## Results for crystals of space group Pnma that contain oxygen: density, net spin moment per atom and volume per atom

For 10 crystals of space group Pnma that contain oxygen, the density, net spin moment per atom and volume per atom were computed at the PBEsol level in VASP and are listed here. The mean atomic mass was not a result of the calculations. It follows from the formula.

```
crystal   mean atomic mass (u)  density (g/cm³)  net moment per atom (μB)  volume per atom (Å³)
NdGaO3                      52             7.62                       0.6                  11.4
LaMnO3                      48             6.89                       0.8                  11.7
LaCrO3                      48             6.86                       0.6                  11.6
LaVO3                       48             6.73                       0.4                  11.7
VCdO3                       42             6.70                       0.2                  10.5
LiFeSbO4                    36             4.99                       0.6                  11.8
LiFeAsO4                    29             4.35                       0.6                  11.0
FePO4                       25             3.79                       0.8                  11.0
LiNiPO4                     23             3.95                       0.3                   9.7
MnHO2                       22             4.24                       1.0                   8.6
```

The net spin moment per atom was largest for MnHO2 (1.0 μB) and smallest for VCdO3 (0.2 μB). Sorting the crystals by net spin moment per atom did not bring the mean atomic mass into any clear order.